# Work function and mean nearest-neighbour distance computed for films with (10-10) faces

Listed below are the work function and mean nearest-neighbour distance of 7 films with (10-10) faces. All values were calculated with PBE using GPAW 26.7.0.

| crystal | crystal structure | film | work function (eV) | mean nearest-neighbour distance (Å) |
|---|---|---|---|---|
| NbC(10-10) | P6_3/mmc | 6.4 Å | 3.89 | 2.095 |
| GeSn(10-10) | NiAs type | 17.8 Å | 4.18 | 2.878 |
| Zn(10-10) | hcp | 9.1 Å | 4.26 | 2.626 |
| TiTa2C3(10-10) | P-3m1 | 10.9 Å | 4.32 | 2.090 |
| AlCu(10-10) | R-3m | 4.0 Å | 4.46 | 2.508 |
| Pt3Pb2Sb(10-10) | – | 11 Å, Sb at the surface | 4.72 | 2.799 |
| CoNiTe4(10-10) | P-3m1 | 13.3 Å | 4.85 | 2.514 |

For these crystals, the work function shows no clear dependence on the mean nearest-neighbour distance. Among the crystals listed, the work function is largest for CoNiTe4(10-10) at 4.85 eV and smallest for NbC(10-10) at 3.89 eV.